Phonon-limited resistivity at 300 K and electron–phonon coupling constant of crystals that contain aluminium

The table below lists the phonon-limited resistivity at 300 K and electron–phonon coupling constant of 18 crystals that contain aluminium, calculated with r2SCAN in the unnamed code. The mean atomic mass needed no calculation beyond the formula.

```
crystal           structure  mean atomic mass (u)  resistivity from phonons at 300 K (μΩ cm)  electron–phonon coupling λ
Nb4Al3               P6/mmm                    65                                       49.9                        0.83
Ti2Al2Cu2PtIr         P-4m2                    83                                       75.8                        0.64
Al2Ni                P2_1/m                    38                                       21.3                        0.43
Al2W3Mo3                R32                   112                                       25.7                        0.42
Al7Cu                  Cmmm                    32                                        5.2                        0.41
Al2CuIr              P4/mmm                    77                                       10.6                        0.40
V2AlC              P6_3/mmc                    35                                       19.3                        0.36
Al5Ni                  C2/m                    32                                        7.2                        0.35
TiAl2Cu              P4/mmm                    41                                       16.5                        0.34
Al3Pd5                 Cmmm                    77                                       12.1                        0.33
Al4Ni3Ag               Cmmm                    49                                        9.6                        0.32
Al2Cu                P2_1/m                    39                                        5.8                        0.31
TiNb2AlC2          P6_3/mmc                    47                                       20.9                        0.28
AlCu2                  Cmcm                    51                                        4.7                        0.27
AlCu3              P6_3/mmc                    54                                        4.3                        0.27
Al2Cu          antifluorite                    39                                        4.0                        0.27
Nb2Al3Pt           P6_3/mmc                    77                                       17.2                        0.13
Al3NiRu2               Cmmm                    57                                        4.9                        0.12
```

The highest phonon-limited resistivity at 300 K in the table was found for Ti2Al2Cu2PtIr, at 75.8 μΩ cm. The lowest phonon-limited resistivity at 300 K was that of Al2Cu (antifluorite), at 4.0 μΩ cm. There was a general trend in the table for the electron–phonon coupling constant to be larger when the phonon-limited resistivity at 300 K was higher. An exception to this was found in TiNb2AlC2 compared with Al7Cu: 20.9 μΩ cm against 5.2 μΩ cm for the phonon-limited resistivity at 300 K, which is higher for TiNb2AlC2, but 0.28 against 0.41 for the electron–phonon coupling constant, which is smaller for TiNb2AlC2. Taking only the 3 crystals that contain titanium gave a mean phonon-limited resistivity at 300 K of 37.7 μΩ cm. The other crystals averaged 13.5 μΩ cm.